# Crystals of four elements and their calculated density and effective electron mass

We calculated the density and effective electron mass of 19 crystals of four elements using PBE as implemented in Quantum ESPRESSO, and the results are collected in the following table. The column of mean atomic masses is derived from the formulas and is not a result of the calculations.

| crystal | structure | density (g/cm³) | electron mass (mₑ) | mean atomic mass (u) |
|---|---|---|---|---|
| NaLiSO | P3m1 | 1.892 | 0.560 | 19.5 |
| Na6CuAgO4 | R-3 | 3.246 | 0.774 | 31.1 |
| KTiCuN2 | P-4m2 | 3.674 | 0.443 | 35.7 |
| MgZnIn4S8 | F-43m | 4.236 | 0.131 | 57.5 |
| AlGaBN3 | C222_1 | 4.507 | 0.380 | 24.9 |
| MgZnGe4O10 | Amm2 | 5.046 | 0.257 | 33.8 |
| TaNbAl2O8 | Cm | 5.139 | 1.577 | 38.0 |
| BaSrTi2O6 | I4mm | 5.373 | 0.641 | 41.7 |
| AlGa3Cu4O8 | P-3m1 | 5.785 | 0.536 | 38.6 |
| ScTaGe2O6 | Fm-3m | 5.934 | 0.291 | 46.7 |
| KTi2BiO6 | Fm-3m | 6.057 | 0.295 | 44.0 |
| HfSi2SnO8 | Immm | 6.476 | 0.334 | 40.1 |
| La2LuYO6 | Pm | 6.904 | 1.438 | 63.8 |
| CaSn2PbO6 | P4/mmm | 7.029 | 0.225 | 58.1 |
| La4Hf3TiO14 | R-3m | 7.291 | 2.377 | 62.0 |
| Ba3ZrHf2O9 | Cmmm | 7.414 | 0.513 | 66.9 |
| SrSn2PbO6 | P4/mmm | 7.454 | 0.214 | 62.8 |
| LuScTa2O8 | Imm2 | 7.912 | 1.004 | 59.2 |
| TiSnPb2O6 | Fm-3m | 8.493 | 0.306 | 67.7 |

Of all entries, TiSnPb2O6 shows the highest density, 8.493 g/cm³, and NaLiSO the lowest, 1.892 g/cm³. The density and the mean atomic mass tend to increase together, so that crystals whose density is higher mostly show a higher mean atomic mass. This trend does not hold for every pair, however. Of AlGa3Cu4O8 and MgZnIn4S8, AlGa3Cu4O8 has the higher density (5.785 g/cm³ against 4.236 g/cm³), yet its mean atomic mass (38.6 u) is lower than that of MgZnIn4S8 (57.5 u). The lower density of MgZnIn4S8 compared with AlGa3Cu4O8, despite its heavier atoms, follows from its larger volume per atom, which is 22.6 Å³ for MgZnIn4S8 and 11.1 Å³ for AlGa3Cu4O8. The 3 crystals that contain lead have a mean density of 7.659 g/cm³, while the remaining ones average 5.430 g/cm³.